The table lists the volumes per atom of 11 crystals that contain lanthanum, calculated with PBE in VASP 6.6.1. Unlike the other columns, the mean atomic mass comes from the formula alone and was not calculated.

| crystal | structure | mean atomic mass (u) | volume per atom (Å³) |
|---|---|---|---|
| La3Hf | ReO3 type | 148.81 | 51.56 |
| CsLa4 | Cmmm | 137.71 | 41.59 |
| La2Hf2O | P-3m1 | 130.16 | 23.47 |
| NaLaTe2 | I4_1/amd | 104.27 | 34.77 |
| La2S | antifluorite | 103.29 | 28.39 |
| LaIrB3 | I4mm | 72.71 | 13.28 |
| LaTaO4 | Cmc2_1 | 63.98 | 14.06 |
| La3AlN4 | P3m1 | 62.47 | 19.45 |
| LaF5 | P4/mmm | 38.98 | 18.71 |
| Na3LaO3 | Imm2 | 36.55 | 17.40 |
| LaO6 | Pm-3m | 33.56 | 14.66 |

No crystal in the table has a volume per atom above that of La3Hf, which is 51.56 Å³, and none has one below that of LaIrB3, which is 13.28 Å³. On the whole, the mean atomic mass and the volume per atom rise together: where the mean atomic mass is higher, the volume per atom is mostly larger too.

Not every pair follows the tendency. LaIrB3 has the higher mean atomic mass (72.71 u, compared with 38.98 u for LaF5), yet its volume per atom is smaller (13.28 Å³, compared with 18.71 Å³). Averaged over the 4 crystals that contain oxygen, the volume per atom comes to 17.40 Å³, compared with 29.68 Å³ for the rest.